**Survey of volume per atom and density across elemental crystals**

Listed below are 10 elemental crystals together with their volume per atom and density, each obtained from a PBEsol calculation in the unnamed code.

| crystal | structure | volume per atom (Å³) | density (g/cm³) |
|---|---|---|---|
| Cs | fcc | 108.76 | 2.03 |
| Rb | I4_1/amd | 89.64 | 1.58 |
| I | I4/mmm | 37.72 | 5.59 |
| Sb | Pm-3m | 28.90 | 7.00 |
| Te | bcc | 27.09 | 7.82 |
| Ge | P6_3/mmc | 22.82 | 5.29 |
| Ge | fcc | 18.57 | 6.50 |
| As | fcc | 18.45 | 6.75 |
| Mo | I4/mmm | 15.51 | 10.27 |
| Re | P-3m1 | 14.58 | 21.21 |

Taken as a whole, the table suggests that a smaller volume per atom usually accompanies a higher density. One departure from the trend involves Sb and Ge (P6_3/mmc). The density is 7.00 g/cm³ for Sb and 5.29 g/cm³ for Ge (P6_3/mmc), whereas the volume per atom is 28.90 Å³ and 22.82 Å³ respectively, so the volume per atom of Sb is larger despite its higher density. Mean atomic mass decides the comparison here. At 121.8 u for Sb and 72.6 u for Ge (P6_3/mmc), it more than offsets the larger volume per atom of Sb, which is why Sb is denser. Another exception is found in Te and Ge (fcc). Although Te has the higher density, at 7.82 g/cm³ compared with 6.50 g/cm³, its volume per atom is larger, being 27.09 Å³ against 18.57 Å³ for Ge (fcc). Although Te has the larger volume per atom, it is the denser of the two because its atoms are heavier on average, 127.6 u against 72.6 u for Ge (fcc). Of the crystals listed, Cs has the largest volume per atom, at 108.76 Å³, and Re the smallest volume per atom, at 14.58 Å³.